## Table of density, elastic constant C11, elastic constant C12 and Young's modulus for crystals of space group P3m1

This table collects calculated density, elastic constant C11, elastic constant C12 and Young's modulus for 9 crystals of space group P3m1. The method throughout is PET-OMAD-S, and the program is UPET 0.3.1. Calculations of this kind do not show whether all of these crystals can be made. Some of them exist only on paper.

| crystal | density (g/cm³) | C11 (GPa) | C12 (GPa) | Young's modulus (GPa) |
|---|---|---|---|---|
| Nb6WP5C2 | 7.8 | 315 | 122.3 | 304 |
| ZrTiNbN3 | 7.2 | 423 | 149.3 | 337 |
| Zn2Hg2TeS3 | 6.5 | 71 | 43.7 | 47 |
| AlIn5N6 | 6.5 | 212 | 109.1 | 141 |
| Ga2InN3 | 6.4 | 272 | 100.8 | 194 |
| Ga3In2AuAs6 | 6.1 | 93 | 42.5 | 52 |
| B3Sb2As | 5.9 | 222 | 71.3 | 193 |
| Al2SbP | 3.5 | 103 | 44.8 | 79 |
| AlBN2 | 3.3 | 412 | 167.9 | 347 |

For these crystals the density and the elastic constant C12 appear unrelated, at least in any way that is clear from the table. Although the density of Zn2Hg2TeS3 (6.5 g/cm³) is close to that of Ga2InN3 (6.4 g/cm³), their elastic constants C12 are well apart, at 43.7 GPa and 100.8 GPa.